Calculated longitudinal speed of sound and transverse speed of sound for crystals of three elements

Below are the calculated longitudinal speed of sound and transverse speed of sound of 11 crystals of three elements. The calculations used PBEsol as implemented in the unnamed code.

| crystal | structure | longitudinal speed of sound (km/s) | transverse speed of sound (km/s) |
|---|---|---|---|
| LiAsSe2 | C2/m | 3.380 | 1.982 |
| SnPb4Se5 | I4/mmm | 3.432 | 1.946 |
| Cd6SeS5 | P-4m2 | 4.063 | 1.852 |
| ZrHfCu | I4mm | 4.441 | 2.342 |
| MnInGe | P4/nmm | 4.470 | 2.513 |
| InWO4 | Cmmm | 6.064 | 3.099 |
| V2Ir3Ru3 | R-3m | 6.191 | 3.504 |
| Mg3ZnSi2 | Pn-3m | 6.394 | 3.753 |
| LiAl2Rh | Heusler | 6.492 | 3.558 |
| HfTi2C3 | I4/mmm | 7.926 | 4.819 |
| Sc2InN3 | Immm | 7.940 | 4.663 |

The highest transverse speed of sound in the table belongs to HfTi2C3 (4.819 km/s), the lowest to Cd6SeS5 (1.852 km/s). Crystals with a higher longitudinal speed of sound tend to have a higher transverse speed of sound as well, though not in every case.

The comparison of Cd6SeS5 with LiAsSe2 runs against the tendency: the longitudinal speed of sound of Cd6SeS5 is higher (4.063 km/s against 3.380 km/s), whereas its transverse speed of sound is lower (1.852 km/s against 1.982 km/s). Averaged over the 3 crystals that contain selenium, the transverse speed of sound is 1.927 km/s, while the remaining crystals average 3.531 km/s.